Elastic constant C11, bulk modulus and Young's modulus calculated for crystals that contain cobalt

Calculations with PBE, run in VASP 6.6.1, gave the elastic constant C11, bulk modulus and Young's modulus of 8 crystals that contain cobalt, which are listed in the table.

```
crystal    structure  C11 (GPa)  bulk modulus (GPa)  Young's modulus (GPa)
CoCl2          I-42d      12.46                7.28                   11.7
LiScCoH5      P4/nmm     108.07               48.90                   88.4
CoPdSiGe        P4mm     165.70              153.39                  116.3
CoPd3     Cu3Au type     220.27              169.44                  173.7
Al4Co3Rh       Im-3m     288.42              182.78                  268.5
MnAlCoSi       F-43m     344.75              207.17                  289.4
AlCo3C         Pm-3m     454.42              233.88                  297.7
NbCo3     Cu3Au type     361.49              235.82                  329.2
```

Every crystal held the same place in the ranking by Young's modulus as in the ranking by bulk modulus. The highest Young's modulus in the table was found for NbCo3 (329.2 GPa), the lowest Young's modulus for CoCl2 (11.7 GPa).